The values in the following table are maximum zone-centre phonon frequency without LO shift and elastic constant C44 for 16 crystals that contain arsenic, all computed with PET-MAD-S 1.6 in UPET 0.3.1.

\begin{tabular}{lrrr}
\hline
crystal & structure & max. phonon at Γ, no LO shift (cm⁻¹) & C44 (GPa) \\
\hline
Al2Ga2B3As7 & I-4m2 & 598.6 & 76.18 \\
Al3B2As2P3 & R3m & 729.6 & 55.44 \\
Al3SbAs2 & I-4m2 & 368.6 & 46.41 \\
AlGaBAs3 & P3m1 & 620.8 & 45.61 \\
Al3Ga4As4N3 & R3m & 703.8 & 45.19 \\
AlAs & rock salt & 192.2 & 42.72 \\
Mg6As3P & R-3m & 374.1 & 40.04 \\
In5As4P & I-4m2 & 301.5 & 34.12 \\
AlGaInAs3 & I4mm & 303.8 & 32.50 \\
Ga4In3As7 & R3m & 266.9 & 29.09 \\
Al4Sb3As & R3m & 354.9 & 26.97 \\
GaIn6As5N2 & R3m & 529.5 & 25.42 \\
Zn6Sb3As & R-3m & 189.8 & 15.43 \\
In2BiAs & P-4m2 & 143.5 & 15.37 \\
K2AuAsCl6 & Fm-3m & 292.8 & 9.22 \\
Cd2AsCl & P3m1 & 222.3 & 6.80 \\
\hline
\end{tabular}

Al2Ga2B3As7 has the highest elastic constant C44 here, at 76.18 GPa, and Cd2AsCl the lowest, at 6.80 GPa. Broadly, a higher elastic constant C44 comes with a higher maximum zone-centre phonon frequency without LO shift in this table, although the pattern is not strict. AlAs and GaIn6As5N2 go against this tendency. AlAs has the higher elastic constant C44 (42.72 GPa against 25.42 GPa), yet its maximum zone-centre phonon frequency without LO shift is lower (192.2 cm⁻¹ against 529.5 cm⁻¹). Among the 3 crystals that contain boron, the mean elastic constant C44 is 59.08 GPa, compared with 28.41 GPa for the remaining ones. With elastic constants C44 of 46.41 GPa and 45.61 GPa, Al3SbAs2 and AlGaBAs3 are close in elastic constant C44, yet the maximum zone-centre phonon frequency without LO shift is 368.6 cm⁻¹ for Al3SbAs2 and 620.8 cm⁻¹ for AlGaBAs3.